Computed density and mean nearest-neighbour distance of crystals of space group R3c

Here are density and mean nearest-neighbour distance for 15 crystals of space group R3c. The calculations used SevenNet-l3i5 and were carried out in SevenNet 0.13.0. Unlike the other columns, the mean atomic mass needs no calculation. It is fixed by the formula.

```
crystal   density (g/cm³)  mean nearest-neighbour distance (Å)  mean atomic mass (u)
GaBiO3               8.65                                2.031                    65
Au3AsSe3             8.66                                2.472                   129
TiNiO3               4.94                                1.901                    31
NaNbO3               4.32                                2.017                    33
ScGaO3               4.91                                1.976                    33
VCrO3                4.77                                2.013                    30
ZrNiO3               5.61                                2.068                    40
TiFeO3               4.63                                1.915                    30
HfNiO3               8.29                                2.046                    57
HfCdO3               8.61                                2.104                    68
CdSnO3               7.13                                2.114                    56
TiZnO3               5.03                                1.906                    32
YScO3                4.58                                2.114                    36
NaTaO3               6.84                                2.067                    50
LiNbO3               4.42                                1.942                    30
```

Where the mean nearest-neighbour distance is larger, the mean atomic mass is usually higher too. YScO3 and GaBiO3 are one exception to this. The mean nearest-neighbour distance of YScO3 is larger (2.114 Å against 2.031 Å). Its mean atomic mass is lower (36 u against 65 u).

The mean nearest-neighbour distance ranges from 1.901 Å for TiNiO3 to 2.472 Å for Au3AsSe3. In TiNiO3 1.901 Å, ZrNiO3 2.068 Å, HfNiO3 2.046 Å, one element goes down its group of the periodic table. The mean nearest-neighbour distance rises and falls along the series.